Below you will find 7 crystals that contain caesium. Their band gap and effective electron mass were computed with MS2 in GPAW. The crystal structures had been relaxed with r2SCAN before these calculations. The mean atomic mass in the table is not a calculated result. It follows directly from the formula.

| crystal | structure | mean atomic mass (u) | band gap (eV) | electron mass (mₑ) |
|---|---|---|---|---|
| CsClO3 | R3m | 43.3 | 5.861 | 1.4 |
| Cs2GeSnCl6 | Pm | 67.0 | 3.673 | 2.2 |
| Cs2AgSbCl6 | Fm-3m | 70.8 | 1.449 | 0.4 |
| Cs2SnBr3Cl3 | R3m | 81.2 | 2.408 | 0.5 |
| CsSnI2Cl | P4/mmm | 108.2 | 0.316 | 0.1 |
| Cs2SnI4BrCl | I4mm | 111.9 | 0.882 | 0.4 |
| CsAu3Te2 | P-3m1 | 163.2 | 2.110 | 0.3 |

Among these crystals, CsClO3 has the largest band gap (5.861 eV) and CsSnI2Cl the smallest (0.316 eV). On the whole, a larger band gap goes with a larger effective electron mass in this table. Expect some exceptions. Compare CsAu3Te2 with Cs2SnI4BrCl: CsAu3Te2 has a larger band gap (2.110 eV versus 0.882 eV), and still its effective electron mass of 0.3 mₑ is smaller than the 0.4 mₑ of Cs2SnI4BrCl. Some of these crystals exist only on paper, and calculations of this kind do not show whether they can be made.